For 14 gallium vacancies, the maximum gap near the Fermi level, maximum shift of a host atom and outward shift of the neighbours were calculated with PBEsol using VASP. The results are given in the table below.

```
crystal,crystal structure,defect,max. gap near the Fermi level (eV),max. shift of a host atom (Å),mean outward shift of neighbours (Å)
AlGa2Sb3,P3m1,"Ga vacancy (site 2 of 2), cell of 23 atoms",0.3,0.4,-0.33
Al2GaSbP2,P3m1,"Ga vacancy, cell of 23 atoms",0.4,0.2,-0.16
AlGa2In2P5,R3m,"Ga vacancy (site 1 of 2), cell of 29 atoms",0.5,0.7,-0.24
Ga2HgSe4,I-4,"Ga vacancy (site 2 of 2), cell of 34 atoms",0.7,0.8,-0.59
AlGa2As2P,Pm,"Ga vacancy (site 2 of 4), cell of 23 atoms",0.7,0.2,-0.18
Sc3Ga2N5,C2/m,"Ga vacancy, cell of 29 atoms",1.3,0.2,0.16
Al4GaN5,R3m,"Ga vacancy, cell of 39 atoms",1.5,0.2,0.16
MgGa3InCdO8,R3m,"Ga vacancy, cell of 27 atoms",1.5,0.3,0.20
AlGa2InO6,Cm,"Ga vacancy (4-fold site), cell of 29 atoms",2.0,0.3,0.02
ZnGa2O4,spinel,"Ga vacancy, cell of 27 atoms",2.1,0.2,0.17
GaAlN2,Cm,"Ga vacancy (site 2 of 3), cell of 35 atoms",2.2,0.2,0.17
GaAl3N4,P-42m,"Ga vacancy, −3% biaxial strain in the (001) plane, cell of 31 atoms",2.5,0.1,0.12
MgAlGaO4,Imma,"Ga vacancy, cell of 27 atoms",3.5,0.2,0.17
Al3GaO6,R3,"Ga vacancy, cell of 39 atoms",4.5,0.2,0.13
```

Among these crystals, the outward shift of the neighbours reached its maximum of 0.20 Å for the Ga vacancy in MgGa3InCdO8 and its minimum of -0.59 Å for the Ga vacancy in Ga2HgSe4. Crystals with a larger maximum gap near the Fermi level generally had a larger outward shift of the neighbours, although the trend was not strict.

The trend was broken by the Ga vacancy in Al3GaO6 and the Ga vacancy in MgGa3InCdO8: although the maximum gap near the Fermi level was larger for the Ga vacancy in Al3GaO6 (4.5 eV) than for the Ga vacancy in MgGa3InCdO8 (1.5 eV), the outward shift of the neighbours of the Ga vacancy in Al3GaO6 was smaller, at 0.13 Å against 0.20 Å. The Ga vacancy in AlGa2InO6 and the Ga vacancy in Sc3Ga2N5 also ran counter to the tendency, in that the Ga vacancy in AlGa2InO6 had a larger maximum gap near the Fermi level than the Ga vacancy in Sc3Ga2N5 (2.0 eV and 1.3 eV, respectively) but an outward shift of the neighbours that was smaller (0.02 Å compared with 0.16 Å). Averaged over the 5 crystals that contain oxygen, the outward shift of the neighbours was 0.14 Å, whereas the average over the rest was -0.10 Å.